This table gives volume per atom and density for 9 crystals of three elements. The values are not measured. They were calculated with PET-MAD-S 1.6, using UPET 0.3.1. Unlike the other columns, the mean atomic mass is fixed by the formula and needs no calculation.

\begin{tabular}{lrrr}
\hline
crystal & volume per atom (Å³) & density (g/cm³) & mean atomic mass (u) \\
\hline
CdCuAg (Imma) & 16.7 & 9.4 & 95 \\
Ti4CN (I-4m2) & 12.9 & 4.7 & 36 \\
ScAuSe2 (I4\_1/amd) & 22.4 & 7.4 & 100 \\
Mg3In3Ge2 (Pm) & 22.2 & 5.3 & 70 \\
In2AsN (P-4m2) & 21.3 & 6.2 & 80 \\
Co2NF (P-4m2) & 9.8 & 6.4 & 38 \\
Al2BiAs (R3m) & 27.4 & 5.1 & 84 \\
In4SbAs3 (P-43m) & 30.0 & 5.6 & 101 \\
CsGaTe2 (C2/c) & 39.9 & 4.8 & 114 \\
\hline
\end{tabular}

The table shows a tendency for the mean atomic mass to increase with the volume per atom. Some crystals do not fit this tendency. The tendency does not hold for Mg3In3Ge2 and CdCuAg. For Mg3In3Ge2, the volume per atom is 22.2 Å³ and the mean atomic mass is 70 u. For CdCuAg, they are 16.7 Å³ and 95 u. So Mg3In3Ge2 has the larger volume per atom but the lower mean atomic mass.

The 3 crystals that contain nitrogen have a mean volume per atom of 14.7 Å³. The mean for the other crystals is 26.4 Å³. CsGaTe2 has the largest volume per atom, 39.9 Å³. Co2NF has the smallest, 9.8 Å³.